Below are 17 crystals of space group Pm. For each, Young's modulus and volume per atom were calculated with PET-OMAD-S, using UPET 0.3.1.

```
crystal,Young's modulus (GPa),volume per atom (Å³)
TaNb2CN2,389,11.490
HfNb3Si4,244,15.508
Zr2TiNbSi4,231,16.050
Al2Ga2PN3,165,12.919
PdPt3Ge4,141,16.069
ZrHfPd2Si4,112,15.825
Al6AsP5,106,20.843
Al5GaAs2P4,103,21.178
GaAl3As4,91,22.864
Al2Ga2SbN3,89,15.352
Si3Ge3Sn2,81,24.381
Al2In4SbP5,77,24.865
In2AsP,72,26.787
Al2GaInSb4,67,30.252
AlGa4In3Sb8,57,30.820
Zn2Pb2TeSe3,42,27.966
Cd2Pb2TeSe2S,39,25.983
```

Crystals with a higher Young's modulus mostly have a smaller volume per atom. Compare PdPt3Ge4 and Al2Ga2SbN3. For PdPt3Ge4, the Young's modulus is 141 GPa, for Al2Ga2SbN3 it is 89 GPa. So the Young's modulus of PdPt3Ge4 is higher. But the volume per atom of PdPt3Ge4, 16.069 Å³, is larger than that of Al2Ga2SbN3, 15.352 Å³. Al2GaInSb4 and Cd2Pb2TeSe2S likewise do not follow the tendency. For Al2GaInSb4, the Young's modulus is 67 GPa. For Cd2Pb2TeSe2S, it is 39 GPa. The volume per atom is 30.252 Å³ for Al2GaInSb4 and 25.983 Å³ for Cd2Pb2TeSe2S. So Al2GaInSb4 has the higher Young's modulus, but its volume per atom is larger. TaNb2CN2 has the highest Young's modulus in the table, 389 GPa. The lowest Young's modulus belongs to Cd2Pb2TeSe2S, with 39 GPa.